Computed minimum direct gaps for a set of crystals of space group P3m1 that contain sulfur

This table gives calculated minimum direct gaps for 15 crystals of space group P3m1 that contain sulfur. The method is GLLB-SC, and the program is GPAW. The structures used here come from an earlier relaxation with r2SCAN+D3(BJ). The mean atomic mass is not a calculated result. It follows directly from the formula.

```
crystal     minimum direct gap (eV)  mean atomic mass (u)
Pt2SnSe3S3                      1.3                  93.6
Al2SeS                          3.4                  41.2
Ga3InSe3S                       1.5                  74.1
Mo4Se7S                         1.1                  80.7
Ga2SeS                          2.3                  62.6
HfPtSe2S2                       1.8                  99.3
W2TeSeS2                        1.5                 106.4
ZrSnSe2S2                       2.0                  72.0
W2Te2SeS                        1.3                 122.3
HfSnS4                          2.9                  70.9
Ga8Se5S3                        2.1                  65.6
Al2Ga2Se3S                      2.5                  57.8
GeSnSe3S                        0.9                  76.7
SnSeS                           2.3                  76.6
Mo2Se3S                         1.4                  76.8
```

- The largest minimum direct gap belongs to Al2SeS (3.4 eV), the smallest minimum direct gap to GeSnSe3S (0.9 eV).
- In general, the minimum direct gap is smaller where the mean atomic mass is higher, though not in every case.
- W2TeSeS2 and GeSnSe3S go against the tendency. With 106.4 u against 76.7 u, the mean atomic mass of W2TeSeS2 is higher, while its minimum direct gap, 1.5 eV, is larger than that of GeSnSe3S, 0.9 eV.

Not all of these crystals are necessarily accessible. Calculations like these cannot decide that, and some structures exist only on paper.